Computed values for crystals with the Heusler structure that contain silicon: Debye temperature and volume per atom

Below, the Debye temperature and volume per atom of 6 crystals with the Heusler structure that contain silicon are shown. These values were obtained from PBEsol calculations in the unnamed plane-wave code.

<table>
<tr><th>crystal</th><th>elastic Debye temperature (K)</th><th>volume per atom (Å³)</th></tr>
<tr><td>AlFe2Si</td><td>688</td><td>10.68</td></tr>
<tr><td>LiCo2Si</td><td>684</td><td>9.85</td></tr>
<tr><td>VMn2Si</td><td>662</td><td>10.98</td></tr>
<tr><td>MnCo2Si</td><td>592</td><td>10.74</td></tr>
<tr><td>Ru2SiGe</td><td>456</td><td>12.90</td></tr>
<tr><td>LiIr2Si</td><td>447</td><td>11.92</td></tr>
</table>

A tendency is seen between Debye temperature and volume per atom. Where the Debye temperature is higher, the volume per atom is mostly smaller. AlFe2Si is an exception. Its Debye temperature is higher than that of LiCo2Si (688 K against 684 K). Yet its volume per atom, 10.68 Å³, is larger than that of LiCo2Si, 9.85 Å³. The volume per atom ranges from 9.85 Å³ for LiCo2Si to 12.90 Å³ for Ru2SiGe.